### Comparing band gap on the k-point mesh and net spin moment per atom across crystals that contain oxygen

We used VASP with PBE+U to calculate the band gap on the k-point mesh and net spin moment per atom of 21 crystals that contain oxygen. The table shows what came out. Zero stands for any gap under 0.1 eV. The mean atomic mass in the table is not a calculated result, since it follows directly from the formula.

```
crystal              mean atomic mass (u)  gap on the k-point mesh (eV)  net moment per atom (μB)
NaMn3O2F6 (P2_1/c)                  27.82                          0.89                      1.00
Cr2InSbO8 (C2/c)                    39.05                          0.44                      0.33
VGe2O4 (P4_2/mbc)                   37.17                          0.71                      0.00
Sr2VBiO6 (I4mm)                     53.12                          1.94                      0.00
K2La2V3O10 (I4/mmm)                 39.34                          1.00                      0.18
LuCo6AgO8 (R-3)                     47.78                          0.88                      0.00
Li2V4O11 (C2/m)                     23.16                          1.51                      0.00
V3Mn2Tl3O14 (P31m)                  49.99                          1.25                      0.18
FeNiGeO4 (Pnma)                     35.88                          1.83                      0.00
MgZnCr2O6 (R3)                      28.97                          0.52                      0.40
Mn2Ga4O9 (Pbam)                     35.52                          0.58                      0.53
MnNiAs2O6 (C2/c)                    35.95                          0.59                      0.50
K5Mn2FeO6 (I-42d)                   32.66                          1.02                      0.36
BaEu2MoO6 (Fm-3m)                   63.32                          2.00                      1.40
Ta2Zn2CoO8 (C2/c)                   52.28                          2.95                      0.23
Nb2Mn2Co2O9 (P1)                    37.17                          1.99                      0.00
Zn3FeSi2O8 (P2_1/c)                 31.15                          2.27                      0.29
Co3Ni9O16 (P-4m2)                   34.32                          0.00                      0.11
Cr4Cu3PbO12 (R-3)                   39.89                          0.11                      0.25
La2VCdO6 (P2_1/c)                   53.72                          1.68                      0.10
CrAgSnO4 (Imma)                     48.94                          0.53                      0.00
```

Knowing the net spin moment per atom of a crystal in this table does not tell us much about its mean atomic mass.